**Calculated mean nearest-neighbour distance and maximum zone-centre phonon frequency without LO shift of crystals of space group Cmmm**

Calculations with PBEsol in the unnamed plane-wave code gave the mean nearest-neighbour distance and maximum zone-centre phonon frequency without LO shift of 12 crystals of space group Cmmm, which are listed here.

```
crystal,mean nearest-neighbour distance (Å),"max. phonon at Γ, no LO shift (cm⁻¹)"
V4C3O,2.019,819.4
MoSnO4,2.026,712.7
LiNb2O5,2.063,729.5
Ba2Cu3O5,2.066,566.7
KTaO3,2.129,806.0
HfTiC,2.160,664.1
Hf2NbN,2.182,662.3
Sb4TeSO4,2.440,428.7
W2MoSe9,2.445,263.9
Ta2Se5,2.488,251.9
TaNb3Ru4,2.658,256.1
NbAl6W,2.687,400.1
```

At 819.4 cm⁻¹, the maximum zone-centre phonon frequency without LO shift of V4C3O is the highest in the set. That of Ta2Se5, 251.9 cm⁻¹, is the lowest. Across the table, the mean nearest-neighbour distance generally falls as the maximum zone-centre phonon frequency without LO shift rises. The tendency does not hold for KTaO3 and MoSnO4. Although KTaO3 has the higher maximum zone-centre phonon frequency without LO shift, 806.0 cm⁻¹ compared with 712.7 cm⁻¹, its mean nearest-neighbour distance of 2.129 Å is larger than the 2.026 Å of MoSnO4. Likewise, HfTiC has a higher maximum zone-centre phonon frequency without LO shift than Ba2Cu3O5 (664.1 cm⁻¹ and 566.7 cm⁻¹, respectively), while the mean nearest-neighbour distance of HfTiC (2.160 Å) is larger than that of Ba2Cu3O5 (2.066 Å). Crystals that contain oxygen, 6 in number, average a maximum zone-centre phonon frequency without LO shift of 677.2 cm⁻¹. The rest average 416.4 cm⁻¹.